### A table of elastic constant C12 and lattice parameter a for crystals of space group Fm-3m

We calculated the elastic constant C12 and lattice parameter a for 7 crystals of space group Fm-3m and collected the results in the table below. The method was r2SCAN+rVV10, and the program was the unnamed code. Note for beginners: the mean atomic mass was obtained from the chemical formula alone, not from the calculations.

```
crystal    C12 (GPa)  mean atomic mass (u)  a (Å)
ZrTaF6         156.7                 48.27  5.853
TaAlPb2O6      141.0                 71.83  7.824
Sr2HfGeO6      112.7                 52.24  7.877
ZrNiF6          29.2                 32.99  7.976
ZrZnF6          39.3                 33.82  8.034
Ba2TiPbO6       93.6                 62.57  8.241
Sr2HfPbO6       84.4                 65.69  8.313
```

As a rule, a higher elastic constant C12 went along with a smaller lattice parameter a in this table. The rule was a tendency, and it had exceptions. Not all crystals followed this. Compared with ZrNiF6, Ba2TiPbO6 had a higher elastic constant C12, 93.6 GPa against 29.2 GPa, and still a larger lattice parameter a, 8.241 Å against 7.976 Å. Of all the crystals, ZrTaF6 had the highest elastic constant C12 (156.7 GPa), while ZrNiF6 had the lowest (29.2 GPa).